The table below lists 6 crystals of space group P2_1/c. For each crystal it gives the bulk modulus, formation energy, lattice parameter a and Young's modulus. All values were calculated with SevenNet-l3i5+D3(BJ) in SevenNet.

| crystal | bulk modulus (GPa) | formation energy (eV/atom) | a (Å) | Young's modulus (GPa) |
|---|---|---|---|---|
| HfO2 | 184.65 | -3.63 | 5.11 | 243.4 |
| BaLa2HfO6 | 108.08 | -3.38 | 5.89 | 124.6 |
| LiCdN | 59.35 | -0.02 | 5.15 | 57.3 |
| KAuO2 | 58.01 | -0.72 | 5.88 | 57.1 |
| SrSnO2 | 50.82 | -2.12 | 5.03 | 69.2 |
| Se3Cl2 | 14.25 | -0.23 | 6.96 | 16.4 |

Now compare the bulk modulus with the Young's modulus. Crystals with a higher bulk modulus mostly have a higher Young's modulus as well. This is a tendency, not a strict rule. Take LiCdN and SrSnO2 as a counterexample. Their bulk modulus values are 59.35 GPa and 50.82 GPa. Their Young's modulus values are 57.3 GPa and 69.2 GPa. So LiCdN has the higher bulk modulus, but its Young's modulus is lower. Let us start with the bulk modulus. HfO2 has the highest bulk modulus in the table, at 184.65 GPa. Se3Cl2 has the lowest, at 14.25 GPa.